**Poisson's ratio and volume per atom across crystals that contain tungsten**

Each row is one of 8 crystals that contain tungsten. The columns give Poisson's ratio and volume per atom. Every value was calculated with PET-OMat-S, using UPET.

| crystal | Poisson's ratio | volume per atom (Å³) |
|---|---|---|
| Ta6W (Fmmm) | 0.400 | 17.9 |
| Hf3WO8 (C222) | 0.397 | 14.1 |
| W2SiN (P4/mmm) | 0.393 | 13.2 |
| AgW4 (I4/mmm) | 0.344 | 16.5 |
| Ti3WO8 (C2/m) | 0.325 | 11.1 |
| NbWSi4 (Amm2) | 0.315 | 14.5 |
| CrW2MoC4 (Cm) | 0.218 | 10.0 |
| CrWB8 (C2/m) | 0.175 | 8.1 |

Sorting by volume per atom roughly sorts by Poisson's ratio too. The crystals with a larger volume per atom mostly show a higher Poisson's ratio. Not every pair fits. For AgW4, the volume per atom is 16.5 Å³, larger than the 14.1 Å³ of Hf3WO8. Its Poisson's ratio of 0.344 is lower than the 0.397 of Hf3WO8. No crystal here exceeds Ta6W in Poisson's ratio, at 0.400. None falls below CrWB8, at 0.175.